In VASP 6.6.1, we ran PBEsol calculations on 16 crystals that contain boron. The table holds the resulting density and volume per atom. The mean atomic mass in the table is not a result of the calculations. It follows directly from the chemical formula.

| crystal | density (g/cm³) | volume per atom (Å³) | mean atomic mass (u) |
|---|---|---|---|
| BN (wurtzite) | 3.5 | 5.88 | 12.4 |
| TiB3 (Cu3Au type) | 4.2 | 7.87 | 20.1 |
| YB6 (Pm-3m) | 3.8 | 9.68 | 22.0 |
| BP (rock salt) | 3.5 | 9.81 | 20.9 |
| ScB2 (P6/mmm) | 3.7 | 9.85 | 22.2 |
| TiB (P4/mmm) | 4.7 | 10.33 | 29.3 |
| TiB (Cmcm) | 4.7 | 10.39 | 29.3 |
| TiB (Pnma) | 4.7 | 10.40 | 29.3 |
| AgB2 (fluorite) | 6.5 | 11.08 | 43.2 |
| TiB (rock salt) | 4.3 | 11.32 | 29.3 |
| TlB3P4 (Cmmm) | 5.8 | 12.98 | 45.1 |
| BAs (I-4m2) | 5.2 | 13.63 | 42.9 |
| BAs (zinc blende) | 5.2 | 13.64 | 42.9 |
| Pd4B (Pmm2) | 10.4 | 13.98 | 87.3 |
| NaB (CsCl type) | 1.9 | 14.85 | 16.9 |
| ZrB (P4/mmm) | 5.1 | 16.59 | 51.0 |

Of all crystals in the table, Pd4B has the highest density (10.4 g/cm³), and NaB has the lowest density (1.9 g/cm³). The mean atomic mass and the density tend to move together in this table, although not every pair of crystals follows the pattern. ScB2 and TiB3 go against this tendency. The mean atomic mass is 22.2 u for ScB2 and 20.1 u for TiB3, so it is higher for ScB2, but the density of ScB2 is lower: 3.7 g/cm³ compared with 4.2 g/cm³. ScB2 is less dense than TiB3 although its atoms are heavier. The reason is that they take up more room, 9.85 Å³ per atom against 7.87 Å³, and density is the mean atomic mass divided by the volume per atom.